Crystals that contain silicon: Fermi velocity, Debye temperature and formation energy

This table reports calculated Fermi velocity, Debye temperature and formation energy for 12 crystals that contain silicon. The calculations were made with PBEsol in VASP.

| crystal | structure | mean Fermi velocity (×10⁵ m/s) | elastic Debye temperature (K) | formation energy (eV/atom) |
|---|---|---|---|---|
| NiPtSiGe | Pmm2 | 6.40 | 326.90 | -0.41 |
| PdRuSi2 | P4/mmm | 5.28 | 376.01 | -0.48 |
| SiSb | rock salt | 14.29 | 340.87 | 0.23 |
| MgSiAs2 | P3m1 | 2.99 | 206.45 | -0.11 |
| SiSn | R-3m | 4.49 | 236.54 | 0.22 |
| NbFeCoSi | F-43m | 2.59 | 456.18 | -0.47 |
| TaSi | Cmmm | 8.35 | 383.22 | -0.30 |
| WSi | CsCl type | 4.61 | 316.39 | 0.05 |
| NbSiC2 | P-4m2 | 3.52 | 444.98 | 0.24 |
| NiCuSi | half-Heusler | 8.19 | 252.13 | -0.14 |
| ZrSi | rock salt | 4.49 | 379.78 | -0.75 |
| La2AlSi | Amm2 | 2.61 | 236.79 | -0.58 |

NbFeCoSi has the highest Debye temperature in the table, at 456.18 K, while MgSiAs2 has the lowest, at 206.45 K. Sorting the crystals by formation energy does not bring their Debye temperatures into any recognizable pattern.